This brief covers 8 point defects in crystals that contain cobalt. For each, it gives maximum shift of a host atom, outward shift of the neighbours and defect formation energy. The values come from r2SCAN calculations run in VASP 6.6.1.

```
crystal	crystal structure	defect	max. shift of a host atom (Å)	mean outward shift of neighbours (Å)	defect formation energy (eV)
CoNiSi4	R-3m	Co-on-Ni antisite, cell of 24 atoms	0.028	-0.027	-0.12
BaCoO3	P6_3/mmc	Co vacancy, cell of 29 atoms	0.230	0.159	5.50
CoS2	Pa-3	Co vacancy, cell of 23 atoms	0.072	0.064	1.57
Co3Sn2S2	R-3m	Sn vacancy (6-fold site), cell of 27 atoms	0.160	0.149	2.07
CoSi	P2_13	Si-on-Co antisite, cell of 32 atoms	0.147	0.021	2.68
CoNi2Si6	I4/mmm	Co vacancy, cell of 35 atoms	0.081	-0.076	3.41
ZrCoBi	half-Heusler	Bi-on-Co antisite, cell of 24 atoms	0.320	0.316	7.28
CoNi	R-3m	Co vacancy, cell of 31 atoms	0.036	-0.031	1.66
```

Sorting by outward shift of the neighbours roughly sorts by maximum shift of a host atom too. The crystals with a larger outward shift of the neighbours mostly show a larger maximum shift of a host atom. Compare the Co-on-Ni antisite in CoNiSi4 with the Co vacancy in CoNi2Si6. The outward shift of the neighbours of the Co-on-Ni antisite in CoNiSi4 is larger, at −0.027 Å against −0.076 Å. The maximum shift of a host atom of the Co-on-Ni antisite in CoNiSi4 is smaller, at 0.028 Å against 0.081 Å. This breaks the trend. A mean outward shift of the neighbours of −0.045 Å holds for the 3 crystals that contain nickel. The remaining ones average 0.142 Å.